## Computed effective hole mass, effective electron mass and electronic permittivity of crystals that contain aluminium

The table lists effective hole mass, effective electron mass and electronic permittivity for 8 crystals that contain aluminium, all calculated with PBE in Quantum ESPRESSO. Before these calculations, all crystal structures had been relaxed with PBEsol.

```
crystal,structure,hole mass (mₑ),electron mass (mₑ),electronic relative permittivity
AlN,wurtzite,0.67,0.30,4.52
Al4As3P,P-43m,0.26,0.30,9.05
AlBO3,R-3c,1.29,0.92,3.18
YAlN2,P3m1,1.92,0.25,6.11
AlInO3,P6_3/mmc,1.48,0.28,3.94
Al6P5N,P31m,0.43,0.38,8.25
AlInP2,P-4m2,0.26,0.25,9.30
YAlO3,R-3c,0.97,1.08,4.23
```

AlInP2 has the highest electronic permittivity of the set, 9.30, while the lowest electronic permittivity is that of AlBO3, 3.18. There is a general tendency for a larger effective hole mass to come with a lower electronic permittivity.

Compared with AlBO3, YAlN2 has a larger effective hole mass, 1.92 mₑ against 1.29 mₑ, and nevertheless a higher electronic permittivity, 6.11 against 3.18. Averaged over the 3 crystals that contain phosphorus, the electronic permittivity is 8.87. The remaining crystals average 4.40.